For 10 crystals that contain vanadium, the table gives the shear modulus and volume per atom as calculated with PET-OMat-S in UPET.

```
crystal,structure,shear modulus (GPa),volume per atom (Å³)
Ta2NbVSe8,P-1,48.3,22.225
VNiIr2Si4,P4/mmm,61.6,12.700
VCo4Ni3Si4,Pm,65.6,11.084
TiV3Cr8,P-4m2,66.9,12.762
VCr5Co4,P4/mmm,84.3,11.745
V6PtSi,Pm-3,90.8,13.423
Ta3V3N4,P4mm,94.6,11.138
VCoSi,half-Heusler,95.7,13.271
Nb2VSi6,C222,122.7,14.192
HfV7N8,P2/m,130.3,9.204
```

The table places Ta2NbVSe8 at one end of the volume per atom range, with 22.225 Å³, and HfV7N8 at the other, with 9.204 Å³. The volume per atom does not follow the shear modulus in any clear way here.